Listed here are 9 sulfur vacancies together with their gap between filled and empty levels and outward shift of the neighbours, which were computed with PBE+D3(BJ) using GPAW 26.7.0.

| crystal | crystal structure | defect | gap between filled and empty levels (eV) | mean outward shift of neighbours (Å) |
|---|---|---|---|---|
| Ga4Te2SeS | P3m1 | S vacancy, cell of 31 atoms | 0.161 | −0.1 |
| Mo2Se3S | P3m1 | S vacancy, cell of 23 atoms | 0.073 | 0.0 |
| In4Se3S | P3m1 | S vacancy, cell of 31 atoms | 0.446 | −0.2 |
| W2Mo2TeS7 | P3m1 | S vacancy (site 1 of 7), cell of 35 atoms | 0.000 | 0.0 |
| Ga4Se3S | P3m1 | S vacancy, cell of 31 atoms | 0.303 | −0.2 |
| TiSnSeS3 | P3m1 | S vacancy (site 3 of 3), cell of 23 atoms | 0.000 | 0.3 |
| Mo4Te3SeS4 | P3m1 | S vacancy (site 1 of 4), cell of 35 atoms | 0.000 | 0.0 |
| WSeS | P-3m1 | S vacancy (site 2 of 2), cell of 35 atoms | 0.281 | 0.0 |
| MoSeS | P-6m2 | S vacancy, cell of 23 atoms | 0.036 | 0.0 |

The 4 crystals that contain molybdenum have a mean gap between filled and empty levels of 0.027 eV, while the remaining ones average 0.238 eV. There is a general tendency for the gap between filled and empty levels to be smaller in crystals whose outward shift of the neighbours is larger. The tendency does not hold for every pair. The S vacancy in WSeS has the larger outward shift of the neighbours (0.0 Å against −0.1 Å for the S vacancy in Ga4Te2SeS), yet its gap between filled and empty levels of 0.281 eV is larger than that of the S vacancy in Ga4Te2SeS, at 0.161 eV.